Results for minimum direct gaps of crystals that contain tellurium

This table contains 11 crystals that contain tellurium. Their minimum direct gaps were computed in Quantum ESPRESSO with LDA. Prior to these calculations, all structures were relaxed with rev-vdW-DF2. It should be kept in mind that the mean atomic mass is given by the formula alone.

```
crystal	structure	mean atomic mass (u)	minimum direct gap (eV)
PbTe	Cmcm	167.4	0.86
W4Te7Se	P3m1	142.3	0.63
W3MoTe8	Pmm2	139.0	0.76
W2Te3Se	P3m1	138.2	0.85
WTeSe	P6_3mc	130.1	1.30
WTeSe	P-3m1	130.1	1.29
W2TeSe3	P3m1	122.0	1.11
Sb2Te2Se	R3m	115.5	0.23
Ge2Sb2Te5	P-3m1	114.1	0.26
MoTeSe	P-6m2	100.8	0.57
Pb3TeO6	P2_1/m	84.5	1.46
```

Of all entries, Pb3TeO6 has the largest minimum direct gap, at 1.46 eV, while Sb2Te2Se has the smallest, at 0.23 eV. Across these crystals, the mean atomic mass gives no clear indication of the minimum direct gap.